Calculations with PET-MAD-S 1.6+D3(BJ) in UPET gave the density and mean nearest-neighbour distance shown here. The table contains 10 crystals of three elements. The mean atomic mass is not a result of the calculations. It follows from the formula.

```
crystal            mean atomic mass (u)  density (g/cm³)  mean nearest-neighbour distance (Å)
In5As3P2 (R3m)                    86.08              5.3                               2.5772
LiBiBr4 (R-3m)                    89.26              5.3                               2.8817
Sc3InN4 (Pmmm)                    38.21              5.5                               2.2397
SiSn3Se8 (P-3m1)                  84.67              5.7                               2.6537
YAgTe2 (P3m1)                    112.99              6.0                               2.8302
CsHgSb (P6_3/mmc)                151.75              6.3                               3.2148
HgZnTe2 (P-4m2)                  130.29              6.9                               2.6865
YInN2 (R-3m)                      57.94              7.2                               2.3663
W2Se3S (P-6m2)                   106.11              8.8                               2.4893
TaIrTe4 (Pmn2_1)                 147.26              9.3                               2.6944
```

The mean atomic mass mostly rises with the mean nearest-neighbour distance. Crystals with a larger mean nearest-neighbour distance usually show a higher mean atomic mass. LiBiBr4 and HgZnTe2 form an exception. The mean nearest-neighbour distance of LiBiBr4 is 2.8817 Å, against 2.6865 Å for HgZnTe2. The mean atomic mass of LiBiBr4 is 89.26 u, which is lower than the 130.29 u of HgZnTe2.

The mean nearest-neighbour distance ranges from 2.2397 Å for Sc3InN4 to 3.2148 Å for CsHgSb. SiSn3Se8 and HgZnTe2 agree closely in mean nearest-neighbour distance, with 2.6537 Å and 2.6865 Å. They differ clearly in mean atomic mass, with 84.67 u and 130.29 u.